### Crystals that contain niobium: calculated Debye temperature and density of states near the Fermi level

Below are the calculated Debye temperature and density of states near the Fermi level of 11 crystals that contain niobium. All values come from PBEsol calculations in Quantum ESPRESSO 7.5.

| crystal | structure | elastic Debye temperature (K) | DOS within 0.2 eV of the Fermi level (states/eV per atom) |
|---|---|---|---|
| TiNbC2 | P4/mmm | 854.9 | 0.318 |
| TiNb2C3 | Immm | 828.6 | 0.328 |
| Hf3NbC4 | Pm-3m | 596.6 | 0.202 |
| BaNbO3 | cubic perovskite | 527.1 | 0.243 |
| NbAlCo2 | P4/mmm | 511.1 | 0.706 |
| NbMo3 | P4/mmm | 444.2 | 0.495 |
| NbZn3 | Cu3Au type | 429.1 | 0.339 |
| BaNb2PbO6 | Fm-3m | 411.5 | 0.317 |
| Nb2Mo | I4/mmm | 344.7 | 0.815 |
| TaNbNi2 | P4/mmm | 299.4 | 0.967 |
| Nb3V | Pmma | 271.7 | 1.427 |

TiNbC2 shows the highest Debye temperature in the table, 854.9 K, while Nb3V shows the lowest, 271.7 K. As a tendency, the density of states near the Fermi level is lower for the crystals with a higher Debye temperature. NbAlCo2 and BaNb2PbO6 run against this tendency. The Debye temperature is 511.1 K for NbAlCo2 and 411.5 K for BaNb2PbO6, but the density of states near the Fermi level of NbAlCo2, 0.706 states/eV per atom, is higher than that of BaNb2PbO6, 0.317 states/eV per atom. The mean Debye temperature is 760.0 K for the 3 crystals that contain carbon and 404.9 K for all others.